## Crystals that contain magnesium: Fermi velocity, mean nearest-neighbour distance and band gap

This table lists the Fermi velocity, mean nearest-neighbour distance and band gap of 12 crystals that contain magnesium, calculated with LDA in GPAW.

```
crystal                mean Fermi velocity (×10⁵ m/s)  mean nearest-neighbour distance (Å)  band gap (eV)
MgPtSb (half-Heusler)                            8.18                                 2.69           0.00
MgNiSb (half-Heusler)                            7.07                                 2.57           0.00
Mg3Ni (Cu3Au type)                               7.65                                 2.85           0.00
MgAl (R-3m)                                     11.66                                 2.94           0.00
MgZnCu2 (Heusler)                               12.43                                 2.55           0.00
MgCu2Ge (Heusler)                                7.66                                 2.60           0.00
MgAg3 (Cu3Au type)                              11.97                                 2.85           0.00
MgCuO2 (P-6m2)                                   3.09                                 1.99           0.00
MgInAg2 (Heusler)                               13.99                                 2.83           0.00
Mg3Sc (Cu3Au type)                               4.25                                 3.12           0.00
MgB2 (P6/mmm)                                    8.48                                 1.99           0.00
MgSn (R-3m)                                     12.66                                 2.99           0.00
```

Within the present data, the Fermi velocity gives little indication of the mean nearest-neighbour distance.